**Calculated mean nearest-neighbour distance, Fermi velocity and density of states near the Fermi level: crystals that contain magnesium**

Here you find 8 crystals that contain magnesium. For each of them, the mean nearest-neighbour distance, Fermi velocity and density of states near the Fermi level were calculated with r2SCAN+rVV10 in the unnamed plane-wave code, and the table shows the results.

```
crystal     structure  mean nearest-neighbour distance (Å)  mean Fermi velocity (×10⁵ m/s)  DOS within 0.2 eV of the Fermi level (states/eV per atom)
TmMg3      Cu3Au type                                3.306                            1.85                                                       2.60
MgSc        CsCl type                                3.109                            3.62                                                       1.06
Mg3Sc      Cu3Au type                                3.181                            4.78                                                       0.81
LuMg3      Cu3Au type                                3.239                            5.83                                                       0.70
MgNiSb   half-Heusler                                2.604                            6.95                                                       0.46
Mg3Cd      Cu3Au type                                3.114                           10.95                                                       0.38
Mg3Al      Cu3Au type                                3.077                           10.49                                                       0.37
MgB2           P6/mmm                                2.010                            8.75                                                       0.22
```

With 10.95 ×10⁵ m/s, the Fermi velocity of Mg3Cd is the highest in this table. The Fermi velocity of TmMg3, 1.85 ×10⁵ m/s, is the lowest. If you compare the Fermi velocity and the density of states near the Fermi level column, you will see that a higher Fermi velocity mostly goes with a lower density of states near the Fermi level. Not every pair fits. Take Mg3Cd (Fermi velocity 10.95 ×10⁵ m/s, density of states near the Fermi level 0.38 states/eV per atom) and MgB2 (Fermi velocity 8.75 ×10⁵ m/s, density of states near the Fermi level 0.22 states/eV per atom): Mg3Cd has the higher Fermi velocity, yet its density of states near the Fermi level is higher.